**Calculated density, lattice parameter a and elastic constant C11 for crystals with the rock-salt structure that contain arsenic**

Below you'll find density, lattice parameter a and elastic constant C11 for 10 crystals with the rock-salt structure that contain arsenic. These are calculated values (PET-OMAD-S, run in UPET).

```
crystal  density (g/cm³)  a (Å)  C11 (GPa)
InAs               6.965   5.66     151.28
SnAs               6.906   5.71     134.70
AlAs               4.698   5.24     186.95
LaAs               6.141   6.14     157.56
HfAs              10.942   5.36     319.46
TaAs              11.982   5.22     332.61
TiAs               6.070   5.12     281.55
GaAs               6.429   5.31     166.78
ScAs               5.023   5.41     205.34
YAs                5.726   5.75     196.89
```

The density ranges from 4.698 g/cm³ for AlAs up to 11.982 g/cm³ for TaAs. The density and the elastic constant C11 don't appear to be related in any obvious way here.

Down one group of the periodic table, AlAs 4.698 g/cm³, GaAs 6.429 g/cm³, InAs 6.965 g/cm³, the density climbs at each step. Compare LaAs (density 6.141 g/cm³, elastic constant C11 157.56 GPa) with TiAs (density 6.070 g/cm³, elastic constant C11 281.55 GPa): close in the first, clearly apart in the second.